### Films with (010) faces and their calculated work function, mean nearest-neighbour distance and surface energy

Listed below are the calculated work function, mean nearest-neighbour distance and surface energy of 6 films with (010) faces. The calculations were done with PBEsol in Quantum ESPRESSO.

```
crystal      crystal structure    film  work function (eV)  mean nearest-neighbour distance (Å)  surface energy (J/m²)
TiSi(010)                 Cmmm  12.3 Å                3.64                               2.6218                   1.39
Al3Cu(010)                C2/m   8.4 Å                4.12                               2.5859                   1.11
Al3Ni(010)                C2/m   8.3 Å                4.35                               2.5306                   1.30
TiSiGe(010)               C2/c   4.2 Å                4.57                               2.5269                   1.71
AgW3(010)                 Cmmm   4.4 Å                4.61                               2.5995                   2.51
FeCo(010)                 Cmmm   4.0 Å                5.02                               2.3560                   2.56
```

The mean nearest-neighbour distance is largest for TiSi(010) (2.6218 Å) and smallest for FeCo(010) (2.3560 Å). In most cases, a larger mean nearest-neighbour distance goes together with a smaller work function. A comparison of AgW3(010) with Al3Ni(010) runs against this tendency: AgW3(010) has a larger mean nearest-neighbour distance (2.5995 Å against 2.5306 Å), and yet its work function, 4.61 eV, is larger than the 4.35 eV of Al3Ni(010).